Formation energy and maximum atomic spin moment of crystals that contain germanium

Calculated formation energy and maximum atomic spin moment are given for 10 crystals that contain germanium. The calculations were done with PBE in VASP 6.6.1. The mean atomic mass is not a result of the calculations. It follows from the formula.

| crystal | structure | formation energy (eV/atom) | mean atomic mass (u) | max. spin moment of an atom (μB) |
|---|---|---|---|---|
| MgV6Ge6 | P6/mmm | -0.254 | 58.9 | 0.00 |
| Fe6AgGe4 | R-3m | -0.019 | 66.7 | 2.06 |
| SrFeGe | Cmcm | -0.125 | 72.0 | 2.61 |
| Mn3Co3Ge2 | Amm2 | -0.072 | 60.9 | 1.96 |
| Na3Co4Ge4 | I-43m | -0.153 | 54.1 | 0.00 |
| SrNiGe | Pnma | -0.515 | 73.0 | 0.00 |
| NdMn6Ge6 | P6/mmm | -0.278 | 70.0 | 2.79 |
| CoPt5Ge5 | P2_1/m | -0.384 | 127.0 | 0.00 |
| La2Fe3Ge5 | Ibam | -0.459 | 80.9 | 2.08 |
| Lu2NiPdGe2 | Pmmn | -0.883 | 110.1 | 0.00 |

At the top of the range in formation energy stands Fe6AgGe4, with -0.019 eV/atom. At the bottom stands Lu2NiPdGe2, with -0.883 eV/atom. A tendency is seen between mean atomic mass and formation energy. Where the mean atomic mass is higher, the formation energy is mostly lower. Fe6AgGe4 is an exception. Its mean atomic mass is higher than that of Na3Co4Ge4 (66.7 u against 54.1 u). Yet its formation energy, -0.019 eV/atom, is higher than that of Na3Co4Ge4, -0.153 eV/atom. A further exception is given by SrFeGe and MgV6Ge6. The mean atomic mass of SrFeGe is higher, 72.0 u compared with 58.9 u. Its formation energy, however, is higher: -0.125 eV/atom for SrFeGe, -0.254 eV/atom for MgV6Ge6. A close pair in mean atomic mass is formed by SrFeGe and SrNiGe, with 72.0 u and 73.0 u. In formation energy they are clearly apart: -0.125 eV/atom and -0.515 eV/atom.